**Calculated shear modulus and longitudinal speed of sound of crystals of space group R-3m**

In the following table, 6 crystals of space group R-3m are compared by their shear modulus and longitudinal speed of sound, each value calculated with PET-OMAD-S in UPET.

```
crystal,shear modulus (GPa),longitudinal speed of sound (km/s)
NaPt2S3,16.7,2.894
Zr5CN4,139.2,7.584
Sc2Al3Ga,60.9,6.551
CdPbS2,25.8,3.803
VMoN2,82.4,7.366
GaAlSb2,19.0,3.740
```

Ordering the entries by longitudinal speed of sound reproduces their order by shear modulus exactly. At one end of the range lies Zr5CN4, with a shear modulus of 139.2 GPa. At the other lies NaPt2S3, with 16.7 GPa.